# Results for crystals of space group Pmm2 that contain selenium: band gap, formation energy and lattice parameter a

LDA calculations in SIESTA gave the band gap, formation energy and lattice parameter a listed here for 9 crystals of space group Pmm2 that contain selenium.

| crystal | band gap (eV) | formation energy (eV/atom) | a (Å) |
|---|---|---|---|
| MgHgTeSe | 0.576 | -0.58 | 4.4439 |
| BeCd2HgSe4 | 0.461 | -0.45 | 4.0454 |
| RbTiSeO | 0.000 | -1.75 | 3.4696 |
| KInSeO | 0.000 | -1.22 | 3.5406 |
| ReMo3Se8 | 0.000 | -0.58 | 3.2425 |
| MgMnTeSe | 0.358 | -0.40 | 4.3033 |
| MgZnTeSe | 1.319 | -0.69 | 4.2147 |
| MgCdTeSe | 1.265 | -0.72 | 4.4012 |
| Ta2WMoSe8 | 0.000 | -0.72 | 3.3390 |

Down the group (MgZnTeSe 1.319 eV, MgCdTeSe 1.265 eV, MgHgTeSe 0.576 eV), the band gap went down step by step. On the whole, a larger lattice parameter a went with a larger band gap in this table. The comparison of MgHgTeSe with MgZnTeSe ran the other way. With 4.4439 Å against 4.2147 Å, MgHgTeSe had the larger lattice parameter a, yet its band gap of 0.576 eV was smaller than the 1.319 eV of MgZnTeSe. Crystals that contain tellurium, 4 in all, averaged 0.879 eV in band gap, against 0.092 eV for the remaining ones. MgHgTeSe and MgCdTeSe had nearly the same lattice parameter a (4.4439 Å and 4.4012 Å) but clearly different band gap: 0.576 eV against 1.265 eV.